**Calculated shear modulus and elastic constant C13 of crystals that contain lead**

We computed the shear modulus and elastic constant C13 of 15 crystals that contain lead at the SevenNet-l3i5+D3(BJ) level in SevenNet, and the table gathers the values. The mean atomic mass listed alongside is simply derived from each formula.

| crystal | shear modulus (GPa) | mean atomic mass (u) | C13 (GPa) |
|---|---|---|---|
| ZnPbP2 (I-42d) | 22.2 | 83.6 | 46.1 |
| Pb2I3Br (P3m1) | 5.4 | 145.8 | 8.4 |
| LaTaPb2O6 (R-3) | 34.8 | 83.0 | 67.3 |
| GePbBr6 (P312) | 3.0 | 94.9 | 4.3 |
| LiPbBO4 (I-4) | 30.1 | 41.3 | 55.9 |
| HfZn2PbO6 (R3) | 56.5 | 61.2 | 106.5 |
| TiSnPb2O6 (P4mm) | 57.4 | 67.7 | 77.5 |
| TiPbBr6 (P312) | 3.7 | 91.8 | 5.5 |
| TiZn2PbO6 (R3) | 56.8 | 48.2 | 112.4 |
| ZrHfPb2O6 (R3m) | 56.6 | 78.0 | 84.0 |
| ZnPb2I6 (P3m1) | 3.8 | 137.9 | 8.6 |
| TaAlPb2O6 (P4/mmm) | 99.7 | 71.8 | 115.8 |
| HfTiPb2O6 (P4mm) | 53.2 | 73.7 | 85.8 |
| CaPb2I6 (P3m1) | 5.6 | 135.1 | 7.8 |
| Si5PbN8 (R-3m) | 164.0 | 32.8 | 110.0 |

TaAlPb2O6 has the highest elastic constant C13 in the table, at 115.8 GPa, and GePbBr6 has the lowest elastic constant C13, at 4.3 GPa. As a rule, though not a strict one, the shear modulus increases along with the elastic constant C13. One departure concerns HfZn2PbO6 and TiSnPb2O6. With 106.5 GPa, HfZn2PbO6 has a higher elastic constant C13 than TiSnPb2O6 with 77.5 GPa, but its shear modulus is lower: 56.5 GPa compared with 57.4 GPa. The tendency also fails for ZnPb2I6 compared with CaPb2I6. The elastic constant C13 of ZnPb2I6 is higher (8.6 GPa against 7.8 GPa), and yet its shear modulus is lower than that of CaPb2I6 (3.8 GPa against 5.6 GPa). The 3 crystals that contain bromine have a mean elastic constant C13 of 6.1 GPa, compared with 73.1 GPa for the rest.